**Ionisation energy and electron affinity for a set of films that contain zinc**

Calculated ionisation energy and electron affinity are tabulated for 6 films that contain zinc. Calculations were done with HSE06@PBE in GPAW. The geometries used here come from an earlier relaxation with PBE.

```
crystal         crystal structure    film  ionisation energy (eV)  electron affinity (eV)
Zn4TeSeS2(010)                 Cm   4.0 Å                     6.5                    2.99
ZnO(110)              zinc blende   8.2 Å                     7.5                    4.68
LiZnN(110)           half-Heusler  10.4 Å                     4.7                    3.16
Mg3ZnO4(100)               I4/mmm   8.5 Å                     6.3                    2.24
MgZnO2(11-20)                P3m1   6.6 Å                     7.3                    3.39
ZnS(11-20)                 P6_3mc   7.7 Å                     7.0                    3.33
```

The largest electron affinity is found for ZnO(110) (4.68 eV), the smallest for Mg3ZnO4(100) (2.24 eV). Where the electron affinity is larger, the ionisation energy is usually higher as well. Against this trend, the ionisation energy of LiZnN(110) (4.7 eV) is lower than that of Zn4TeSeS2(010) (6.5 eV), even though the electron affinity of LiZnN(110) (3.16 eV) is larger than that of Zn4TeSeS2(010) (2.99 eV).